**Results for films that contain silver: mean nearest-neighbour distance, surface energy, electron affinity and band gap**

The table below lists mean nearest-neighbour distance, surface energy, electron affinity and band gap for 11 films that contain silver, all calculated with r2SCAN in the unnamed plane-wave code.

```
crystal	crystal structure	film	mean nearest-neighbour distance (Å)	surface energy (J/m²)	electron affinity (eV)	band gap (eV)
KAgSiO3(001)	C2/c	7.5 Å	1.876	0.25	2.665	2.73
Cs2YAgF6(110)	Fm-3m	10.0 Å	2.358	0.32	2.923	3.09
CsAg3S2(100)	C2/m	7.3 Å	2.616	0.47	2.950	1.27
KAgSb2S4(100)	C2	6.8 Å	2.533	0.12	3.061	1.93
TlAgSe(010)	Pnma	11.5 Å	2.770	0.30	3.594	1.37
ZnGaAgSe3(010)	Cm	10.0 Å	2.421	0.32	4.029	1.75
InAgS2(010)	Pna2_1	8.2 Å	2.445	0.42	4.454	1.65
Ag2S3(100)	Fdd2	9.0 Å	2.242	0.42	4.649	1.06
GaAgBrN(11-20)	R3m	6.6 Å	2.120	0.45	4.773	1.12
CdAg2SiS4(100)	I-42m	11.0 Å	2.248	0.72	4.920	1.41
Ag2GeO3(100)	Pmmn	6.1 Å	1.878	0.67	5.051	0.52
```

Sorting by electron affinity mostly sorts by band gap in reverse: crystals with a larger electron affinity generally show a smaller band gap. ZnGaAgSe3(010) goes against this: its electron affinity is larger than that of CsAg3S2(100) (4.029 eV against 2.950 eV), yet its band gap is larger (1.75 eV against 1.27 eV). Look at Cs2YAgF6(110) and CsAg3S2(100): with electron affinity at 2.923 eV and 2.950 eV they are close, yet the band gap is 3.09 eV for one and 1.27 eV for the other.